Calculated volume per atom, minimum optical phonon frequency and elastic constant C12 for crystals that contain bismuth

We calculated the volume per atom, minimum optical phonon frequency and elastic constant C12 of 8 crystals that contain bismuth with PET-OMAD-S. The calculations were run in UPET 0.3.1, and the results are collected in the table below.

```
crystal           volume per atom (Å³)  min. optical phonon at Γ (cm⁻¹)  C12 (GPa)
LiCuRhBi (F-43m)                15.646                             93.0     106.55
LiPtRhBi (F-43m)                16.088                             98.2     164.54
Pt6BiSb (I4mm)                  17.002                             44.2     177.52
NiBiSe (P2_13)                  19.365                             62.1      62.32
InCuAu2Bi (P3m1)                20.432                             47.8      92.27
CaZn2BiAs (P3m1)                23.435                             47.0      37.53
Y5Bi3 (P6_3/mcm)                28.069                             59.1      45.46
Ga4CdBi4S (R3m)                 30.275                             19.0      31.37
```

Broadly, the volume per atom moves against the elastic constant C12: a higher elastic constant C12 mostly goes with a smaller volume per atom. Pt6BiSb and LiCuRhBi show an exception. The elastic constant C12 is higher for Pt6BiSb (177.52 GPa, against 106.55 GPa for LiCuRhBi), yet the volume per atom of Pt6BiSb is larger: 17.002 Å³ against 15.646 Å³. The largest volume per atom in the table belongs to Ga4CdBi4S (30.275 Å³). The smallest volume per atom belongs to LiCuRhBi (15.646 Å³).